Status of the gap between filled and empty levels and defect formation energy calculations for point defects in crystals that contain niobium

So far I have finished 14 point defects in crystals that contain niobium. The table shows their gap between filled and empty levels and defect formation energy, all calculated with PBE in Quantum ESPRESSO.

\begin{tabular}{lrrrr}
\hline
crystal & crystal structure & defect & gap between filled and empty levels (eV) & defect formation energy (eV) \\
\hline
Ta2Nb4AsP5 & Cm & Nb-on-Ta antisite (site 2 of 2), cell of 36 atoms & 0.029 & -0.2 \\
NbAlO4 & Cmmm & Al vacancy, +2\% biaxial strain in the (001) plane, cell of 23 atoms & 0.000 & 11.5 \\
LiNbO3 & R-3 & Nb-on-Li antisite, cell of 40 atoms & 0.050 & 2.8 \\
Y2TaNbO8 & C2 & Nb-on-Y antisite (site 2 of 2), cell of 24 atoms & 0.035 & 5.5 \\
Lu2TaNbSi4O16 & P-4m2 & O vacancy (site 2 of 4), cell of 23 atoms & 0.658 & 5.2 \\
Ta3NbO10 & Pm & O vacancy (site 3 of 10), cell of 27 atoms & 0.564 & 5.6 \\
Li2TaNbO6 & R3 & F interstitial, cell of 41 atoms & 0.000 & 1.0 \\
NaLiNb2O6 & R3 & Li-on-Nb antisite (site 2 of 2), cell of 40 atoms & 0.000 & 11.7 \\
K2NaNb3O9 & P3m1 & Cu interstitial, cell of 31 atoms & 0.000 & 3.0 \\
Li16Nb2N8O & R-3 & Cu interstitial, cell of 28 atoms & 0.000 & 3.9 \\
NbP & I4\_1md & P-on-Nb antisite, cell of 36 atoms & 0.000 & 6.2 \\
TaNbO5 & Cm & Ta vacancy, cell of 27 atoms & 0.000 & 13.3 \\
Nb2VN3 & Pmn2\_1 & N vacancy (next to 4 Nb and 2 V), cell of 23 atoms & 0.000 & 4.0 \\
LiNbMnO4 & P4\_322 & Li-on-Mn antisite, cell of 28 atoms & 0.000 & -1.5 \\
\hline
\end{tabular}

The Ta vacancy in TaNbO5 comes out with the highest defect formation energy in the table, 13.3 eV, while the lowest defect formation energy, -1.5 eV, belongs to the Li-on-Mn antisite in LiNbMnO4. Knowing the gap between filled and empty levels of a crystal here tells me little about its defect formation energy. For the defects, which are neutral, I give energies for atoms exchanged with the pure elements.